Computed band gap and formation energy for crystals of three elements

The table below lists the band gap and formation energy of 9 crystals of three elements, calculated with rSCAN in GPAW. Mean atomic masses were taken from the formulas, not from the calculations.

```
crystal          band gap (eV)  formation energy (eV/atom)  mean atomic mass (u)
MgZnS2 (P3m1)              3.0                     −1.3226                  38.5
MgCdS2 (P3m1)              2.5                     −1.2447                  50.2
GeSiC2 (P3m1)              2.1                      0.0171                  31.2
MgHgS2 (P3m1)              1.2                     −0.9638                  72.3
Zn2PI (P3m1)               1.2                     −0.4341                  72.2
In2CS (P3m1)               0.0                      0.0975                  68.4
AlSbAs2 (P3m1)             0.0                     −0.1371                  74.6
ScRuGe (P-62m)             0.0                     −0.8660                  72.9
Si4Ge3C (P-43m)            0.0                      0.2235                  42.8
```

Start with the extremes: the formation energy is highest for Si4Ge3C, at 0.2235 eV/atom, and lowest for MgZnS2, at −1.3226 eV/atom. Crystals with a larger band gap mostly have a lower formation energy. Not every pair follows this. For GeSiC2 and ScRuGe the band gap is 2.1 eV and 0.0 eV, and the formation energy is 0.0171 eV/atom and −0.8660 eV/atom, so GeSiC2 has the larger band gap but the higher formation energy. A series in which one element moves down its group shows the formation energy increasing at every step: MgZnS2 −1.3226 eV/atom, MgCdS2 −1.2447 eV/atom, MgHgS2 −0.9638 eV/atom. Mean formation energy: −1.1770 eV/atom for the 3 crystals that contain magnesium, −0.1832 eV/atom for all others.